For each of 9 films with (10-10) faces, the table records the electron affinity, minimum direct gap and ionisation energy as calculated with LDA in SIESTA. The calculations start from structures relaxed beforehand with PBEsol.

```
crystal            crystal structure              film  electron affinity (eV)  minimum direct gap (eV)  ionisation energy (eV)
CaLiP(10-10)                   P-62m            18.0 Å                     1.3                    1.222                   2.570
ScInN2(10-10)                   R-3m             3.8 Å                     4.0                    0.515                   4.539
SiGe3(10-10)                  P6_3mc   6.9 Å, H-capped                     3.5                    1.133                   4.618
GeC(10-10)                  wurtzite   5.6 Å, H-capped                     1.6                    3.024                   4.661
SiGe5C6(10-10)                  P31m             4.8 Å                     4.9                    0.437                   5.029
SiC(10-10)                    P6_3mc  10.7 Å, H-capped                     2.6                    2.521                   5.125
Mg2Zn3CdO6(10-10)               P31m             5.0 Å                     3.9                    1.931                   5.836
MgSe(10-10)                 wurtzite             3.7 Å                     3.1                    3.313                   6.254
Li2ZrF6(10-10)                 P-31m             8.6 Å                     2.2                    6.748                   8.903
```

Of the crystals listed, Li2ZrF6(10-10) has the largest minimum direct gap, at 6.748 eV, and SiGe5C6(10-10) the smallest, at 0.437 eV. There is a general tendency for the ionisation energy to be higher in crystals with a larger minimum direct gap. The tendency does not hold for CaLiP(10-10) and SiGe5C6(10-10). With a minimum direct gap of 1.222 eV, CaLiP(10-10) exceeds SiGe5C6(10-10) (0.437 eV), while its ionisation energy of 2.570 eV is lower than the 5.029 eV of SiGe5C6(10-10).